**Copper-doped crystals that contain zinc compared by change in volume per atom and substitution energy**

The table below lists the change in volume per atom and substitution energy of 10 copper-doped crystals that contain zinc, calculated with PBEsol in Quantum ESPRESSO.

| crystal | crystal structure | defect | change in volume (%) | substitution energy (eV) |
|---|---|---|---|---|
| MgZnCdO3 | P3m1 | Cu-doped, −1% biaxial strain in the (0001) plane, cell of 24 atoms | 0.035 | 4.884 |
| ZnO | zinc blende | Cu-doped, cell of 32 atoms | -0.222 | 2.706 |
| ZnCdO2 | P3m1 | Cu-doped, −2.4% biaxial strain in the (0001) plane, cell of 36 atoms | -0.053 | 2.591 |
| Zn3CdO4 | P3m1 | Cu-doped, cell of 32 atoms | -0.262 | 2.562 |
| Mg3ZnO4 | Pm-3m | Cu-doped, cell of 32 atoms | -0.313 | 2.083 |
| ZnPdP4 | Pc | Cu-doped, cell of 24 atoms | -0.296 | 1.373 |
| Zn4Cd2SeS5 | P3m1 | Cu-doped, cell of 36 atoms | -2.147 | 0.597 |
| LaZn | CsCl type | Cu-doped, cell of 32 atoms | -0.428 | 0.459 |
| YZn | CsCl type | Cu-doped, cell of 32 atoms | -0.130 | 0.308 |
| Ti2Zn | I4/mmm | Cu-doped, cell of 27 atoms | -0.593 | 0.171 |

A larger change in volume per atom tends to come with a higher substitution energy in this table. Cu-doped YZn does not fit this tendency. Its change in volume per atom is larger than that of Cu-doped Mg3ZnO4 (-0.130 % against -0.313 %), yet its substitution energy is lower (0.308 eV against 2.083 eV).

The defects are neutral, and their energies are for atoms exchanged with the pure elements.